# Poisson's ratio, electronic permittivity and effective hole mass computed for crystals of 5 elements

I calculated the Poisson's ratio, electronic permittivity and effective hole mass of 6 crystals of 5 elements with PBEsol, using VASP, and the values are collected in the table below.

```
crystal       structure  Poisson's ratio  electronic relative permittivity  hole mass (mₑ)
BaSrTaAlO6        F-43m           0.2450                             4.563            1.14
BaSrTiSnO6        F-43m           0.2486                             5.133            1.06
Zn3Al3As2PS3         Cm           0.2844                             7.539            0.30
ScInSiGeO7           P1           0.3298                             3.708            2.01
YAl2Ga2InN6          C2           0.3303                             6.245            1.19
ZnCdSiGeO6           R3           0.3450                             4.261            1.80
```

As far as I can see, effective hole mass tends to drop as electronic permittivity rises in this set. I'd point out YAl2Ga2InN6 and BaSrTaAlO6 as a counterexample. YAl2Ga2InN6 has an electronic permittivity of 6.245 and BaSrTaAlO6 one of 4.563, while their effective hole masses are 1.19 mₑ and 1.14 mₑ, so the effective hole mass of YAl2Ga2InN6 is larger.

The 3 crystals that contain aluminium have a mean effective hole mass of 0.88 mₑ. For the others it is 1.62 mₑ. I get the largest effective hole mass for ScInSiGeO7 (2.01 mₑ) and the smallest effective hole mass for Zn3Al3As2PS3 (0.30 mₑ).